# Density of states near the Fermi level and formation energy across crystals that contain tantalum

15 crystals that contain tantalum listed. Their density of states near the Fermi level and formation energy were calculated with PBEsol, run in VASP.

```
crystal	DOS within 0.2 eV of the Fermi level (states/eV per atom)	formation energy (eV/atom)
TaAs (zinc blende)	1.13	0.59
TaW4Mo3 (Cmmm)	0.46	-0.04
TaW5Mo2 (Pm)	0.45	-0.05
Ta2Nb3C5 (P-6m2)	0.79	-0.23
Sc2Ta2Al3 (P6/mmm)	0.58	-0.33
TiTaCoRu (P4mm)	0.89	-0.39
Ti2TaGe6 (C222)	0.34	-0.46
Ta2Nb2C3 (R3m)	0.37	-0.61
TaWMo3N5 (P3m1)	0.44	-0.65
Ti2TaSi6 (C222)	0.30	-0.65
Ta3Nb2C5 (C2/m)	0.33	-0.66
Sc3Ta3Al2N2 (Amm2)	0.56	-0.86
SrTaP2Br (Ima2)	0.23	-0.87
TaV2N3 (R32)	0.11	-1.36
TaSn2SbO6 (Pmm2)	0.23	-1.58
```

Trend: higher formation energy, higher density of states near the Fermi level. It holds for most rows, not all. Compare Ti2TaGe6 and Sc3Ta3Al2N2. Ti2TaGe6 has the higher formation energy, -0.46 eV/atom against -0.86 eV/atom. But its density of states near the Fermi level is lower, 0.34 states/eV per atom against 0.56 states/eV per atom. Same for TaW4Mo3 and TiTaCoRu. TaW4Mo3 has the higher formation energy, -0.04 eV/atom against -0.39 eV/atom. Its density of states near the Fermi level of 0.46 states/eV per atom is still lower than the 0.89 states/eV per atom of TiTaCoRu. For density of states near the Fermi level, TaAs is at the top with 1.13 states/eV per atom and TaV2N3 at the bottom with 0.11 states/eV per atom.